Crystals of two elements: volume per atom and formation energy

10 crystals of two elements are listed below with their volume per atom and formation energy. All values were calculated with PET-MAD-S 1.6 in UPET 0.3.1.

| crystal | structure | volume per atom (Å³) | formation energy (eV/atom) |
|---|---|---|---|
| BaP2 | P6/mmm | 24.616 | -0.78 |
| Al2Ru | Pnma | 13.838 | -0.72 |
| VIr3 | Cu3Au type | 13.865 | -0.52 |
| LuIn3 | Cu3Au type | 23.447 | -0.42 |
| KHg2 | Imma | 31.686 | -0.29 |
| ThCd2 | P6/mmm | 25.183 | -0.27 |
| Sn4As3 | R-3m | 25.585 | -0.05 |
| TaW2 | Fmmm | 16.543 | -0.05 |
| NbW5 | Cmmm | 16.274 | -0.02 |
| Ta2Ag | Cmmm | 17.567 | 0.30 |

Across these crystals, the formation energy does not follow the volume per atom in any clear way.